Formation energy, degree of spin polarisation near the Fermi level and density of states near the Fermi level across crystals of space group P4/mmm

The table lists the formation energy, degree of spin polarisation near the Fermi level and density of states near the Fermi level of 19 crystals of space group P4/mmm, calculated with PBEsol in VASP 6.6.1. Unlike the other columns, the mean atomic mass follows directly from the formula.

| crystal | mean atomic mass (u) | formation energy (eV/atom) | degree of spin polarisation (%) | DOS within 0.2 eV of the Fermi level (states/eV per atom) |
|---|---|---|---|---|
| FePt2Mo | 135.5 | -0.276 | 27.05 | 0.64 |
| VGe2Pb | 100.9 | 0.516 | 0.85 | 0.53 |
| Fe5Pd4Pt | 90.0 | -0.066 | 53.37 | 0.64 |
| CoNi2Cu4Pt | 78.2 | 0.053 | 64.44 | 1.25 |
| MnFeMo2 | 75.7 | 0.151 | 19.73 | 1.17 |
| Ba2TaOsO6 | 74.2 | -2.486 | 2.13 | 0.38 |
| Co2NiSn | 73.8 | -0.005 | 77.04 | 1.32 |
| CsGaRe2O6 | 67.1 | -1.352 | 15.12 | 0.58 |
| NbFePb2O6 | 65.9 | -1.784 | 48.92 | 0.32 |
| HfVCN | 63.9 | -1.015 | 6.16 | 0.61 |
| MnFe5Co2Ni2 | 56.9 | 0.067 | 43.29 | 1.23 |
| V6Zn2SeC | 52.7 | 0.332 | 12.40 | 1.23 |
| NbAl2Co | 51.5 | -0.311 | 18.59 | 0.78 |
| La2GaFeO6 | 49.9 | -2.614 | 65.52 | 0.30 |
| BaCr2SnO6 | 45.6 | -2.004 | 96.49 | 0.50 |
| Sr2VSbO6 | 44.4 | -2.447 | 69.81 | 0.24 |
| Li2HfVO4 | 38.4 | -2.559 | 45.67 | 0.26 |
| LaTiAl2O6 | 33.7 | -2.896 | 99.80 | 0.25 |
| Ca2MnNiO6 | 29.0 | -1.975 | 56.79 | 0.68 |

Crystals with a higher formation energy mostly have a higher density of states near the Fermi level as well. Compare VGe2Pb with NbAl2Co: VGe2Pb has the higher formation energy (0.516 eV/atom versus -0.311 eV/atom) but the lower density of states near the Fermi level (0.53 states/eV per atom versus 0.78 states/eV per atom). Averaged over the 9 crystals that contain oxygen, the formation energy is -2.235 eV/atom. The remaining crystals average -0.055 eV/atom. LaTiAl2O6 shows the lowest formation energy, -2.896 eV/atom, and VGe2Pb the highest, 0.516 eV/atom.